**Computed values of formation energy, volume per atom and density, crystals of space group Im-3m**

The table below lists 9 crystals of space group Im-3m with their formation energy, volume per atom and density. All values were calculated with LDA in VASP.

| crystal | formation energy (eV/atom) | volume per atom (Å³) | density (g/cm³) |
|---|---|---|---|
| CsK3Cl4 | -2.078 | 26.54 | 3.066 |
| In7Pt3 | -0.459 | 20.60 | 11.194 |
| Ga7Pt3 | -0.542 | 16.46 | 10.830 |
| Ta3Mo5 | -0.162 | 15.85 | 13.391 |
| RuW7 | 0.087 | 15.15 | 19.015 |
| Ba4ZrHf3O12 | -3.770 | 14.13 | 8.041 |
| Al7Ni3 | -0.496 | 14.04 | 4.317 |
| Re3MoO12 | -2.035 | 13.23 | 6.641 |
| AlNi4Ge3 | -0.270 | 11.97 | 8.316 |

CsK3Cl4 has the largest volume per atom of all entries (26.54 Å³), while AlNi4Ge3 has the smallest (11.97 Å³). The density does not follow the volume per atom in any clear way in this set. We use density = 1.6605 × (mean atomic mass in u) / (volume per atom in Å³), which gives the density in g/cm³.